## Data brief: mean nearest-neighbour distance, Young's modulus and bulk modulus of crystals that contain scandium

Calculations with MACE-MPA-0+D3(BJ) in MACE 0.3.16 gave the mean nearest-neighbour distance, Young's modulus and bulk modulus of 17 crystals that contain scandium, which are listed in the table.

```
crystal       structure  mean nearest-neighbour distance (Å)  Young's modulus (GPa)  bulk modulus (GPa)
NaSc2AgO4          C2/m                                2.200                 118.13                 114
YSc2N3            P-3m1                                2.294                 359.77                 189
ScInCu2O4         P-31m                                1.922                  93.94                 132
KScZr2O6           Amm2                                2.106                 130.43                 129
LaLu5ScAlO12         Cm                                2.034                 138.00                 138
Sc5GaN6           P-6m2                                2.114                 197.84                 164
ScGa2InO6            Cm                                1.950                  67.59                 111
La3Sc2N5           C2/m                                2.337                 195.93                 131
Sc2AlGa2N5         C2/m                                2.062                 266.96                 216
ScAl2InS6            Cm                                2.355                  67.04                  61
Sc2CdSnO6         P-6m2                                2.062                  78.89                 138
Sc2AlGaO6           R-3                                1.939                 213.20                 154
Sr2ScNbO6         Fm-3m                                2.182                 225.43                 152
LuScTa2O8            P2                                1.966                 164.72                 154
ScAl2GaN4          P4mm                                2.024                 345.86                 221
ScTaO4            I-4m2                                1.999                 150.70                 172
Sc3AlN4            Cmmm                                2.166                 396.76                 237
```

The highest Young's modulus in the table belonged to Sc3AlN4 (396.76 GPa), the lowest to ScAl2InS6 (67.04 GPa). The bulk modulus mostly rose with the Young's modulus across the table. Against this, Sr2ScNbO6 had a higher Young's modulus than ScTaO4 (225.43 GPa and 150.70 GPa), while its bulk modulus was lower (152 GPa and 172 GPa). Averaged over the 6 crystals that contain nitrogen, the Young's modulus was 293.85 GPa, against 131.64 GPa for the rest.